Calculations with TASK in VASP 6.6.1 give the band gaps for the 12 crystals of space group R3m in the table below. The atomic positions and cell shapes come from an earlier relaxation with HSE06. The mean atomic mass is not a result of the calculations. It follows directly from the formula of each crystal. Calculations of this kind do not tell us whether all of these crystals can actually be made. Some of them exist only on paper.

```
crystal        band gap (eV)  mean atomic mass (u)
AlBN2                  4.364                 16.45
BeCd4Te4Se             1.787                104.80
CaAl4As4Se             2.354                 52.67
MnCd4Te4Se             1.397                109.39
ScBN2                  3.481                 20.95
MgAl4As4Se             2.342                 51.09
Al4HgAs4Se             2.167                 68.72
InGaZnO4               2.705                 44.85
AlCdAsSe               2.553                 73.32
InAsO3                 4.183                 47.55
Al4CoAs4Se             0.959                 54.55
AlGa3Cd4As4S4          1.907                 69.61
```

As a rule of thumb, a higher mean atomic mass goes with a smaller band gap in this table, with some exceptions. One exception: AlCdAsSe has a higher mean atomic mass than Al4CoAs4Se (73.32 u against 54.55 u), while its band gap is larger (2.553 eV against 0.959 eV).